**Band gaps for a set of crystals of space group P6_3/mmc**

For 12 crystals of space group P6_3/mmc, the table gives the band gaps as calculated with HSE03. The calculations were run in VASP 6.6.1. The structures used here come from an earlier relaxation with PBE, not with the method used for these values. The mean atomic mass needs no calculation of this kind, since it follows from the formula of each crystal.

```
crystal  band gap (eV)  mean atomic mass (u)
Ba3BiN           1.167                   127
Ba3SbN           1.208                   110
CsInCl3          0.000                    71
LuInO3           3.070                    68
P2Te             0.000                    63
CsMgCl3          6.207                    53
InCuO2           1.228                    53
AlInS3           1.746                    48
ScN              1.298                    29
AlP              0.000                    29
Si               0.875                    28
Na3P             0.864                    25
```

Comparing the mean atomic mass with the band gap, there is no clear relation between them for this set of crystals.